The table below lists the band gap, ionisation energy, electron affinity and effective hole mass of 6 sheets that contain molybdenum, calculated with r2SCAN in VASP 6.6.1. All structures used here had first been relaxed with PBE+D3(BJ).

| crystal | form | band gap (eV) | ionisation energy (eV) | electron affinity (eV) | hole mass (mₑ) |
|---|---|---|---|---|---|
| WMoSe4 | 3 layers | 1.075 | 5.1 | 4.02 | 0.895 |
| MoSe2 | 3 layers | 1.041 | 5.2 | 4.11 | 0.902 |
| WMoSe2S2 | single layer | 1.798 | 5.7 | 3.86 | 0.529 |
| Mo2SeS3 | 2 layers | 1.349 | 5.8 | 4.47 | 1.218 |
| MoS2 | single layer | 1.901 | 6.1 | 4.20 | 0.558 |
| CdMoTeO6 | 2 layers | 3.396 | 8.4 | 4.99 | 5.968 |

At 3.396 eV, the band gap of CdMoTeO6 is the largest listed here. The smallest value, 1.041 eV, is that of MoSe2. The ionisation energy and the band gap tend to rise together: a higher ionisation energy usually comes with a larger band gap. For MoSe2 (ionisation energy 5.2 eV, band gap 1.041 eV) and WMoSe4 (ionisation energy 5.1 eV, band gap 1.075 eV), the tendency fails: the higher ionisation energy belongs to MoSe2, yet its band gap is smaller.